The table below lists the maximum gap near the Fermi level and maximum atomic spin moment of 11 point defects in crystals that contain nitrogen. I calculated all values with PBEsol in Quantum ESPRESSO.

\begin{tabular}{lrrrr}
\hline
crystal & crystal structure & defect & max. gap near the Fermi level (eV) & max. spin moment of an atom (μB) \\
\hline
SiGe3N4O2 & P1 & N vacancy (site 1 of 4), cell of 29 atoms & 1.55 & 0.083 \\
Y2Al3N5 & R-3m & Al vacancy (site 1 of 2), cell of 39 atoms & 0.88 & 0.134 \\
Ge2SiN4 & Pm & 12.5\% O & 1.61 & 0.154 \\
CsCSN & Pnma & B-doped, cell of 32 atoms & 3.74 & 0.230 \\
MgGeN2 & P3m1 & 11.1\% Ga, +1.6\% biaxial strain in the (0001) plane & 0.20 & 0.237 \\
Mg2SiSnN4 & I-4 & Mg-on-Si antisite, cell of 32 atoms & 1.97 & 0.268 \\
Si3N4 & P6\_3/m & close pair of C dopants, cell of 28 atoms & 2.48 & 0.394 \\
Si2GeN4 & I-42d & Ge vacancy, cell of 27 atoms & 2.37 & 0.408 \\
Al5GaN6 & P31m & Al vacancy (site 2 of 2), cell of 35 atoms & 2.79 & 0.447 \\
ScAlN2 & Cm & Fe-doped, +1.5\% biaxial strain in the (10-10) plane, cell of 36 atoms & 1.15 & 3.290 \\
InAlN2 & P3m1 & Fe-doped, +1.6\% biaxial strain in the (0001) plane, cell of 36 atoms & 0.69 & 3.383 \\
\hline
\end{tabular}

Sorting the crystals by maximum atomic spin moment does not bring their maximum gap near the Fermi level into any recognisable order. Among these crystals, the maximum atomic spin moment of Fe-doped InAlN2 is largest, at 3.383 μB, while that of the N vacancy in SiGe3N4O2 is smallest, at 0.083 μB.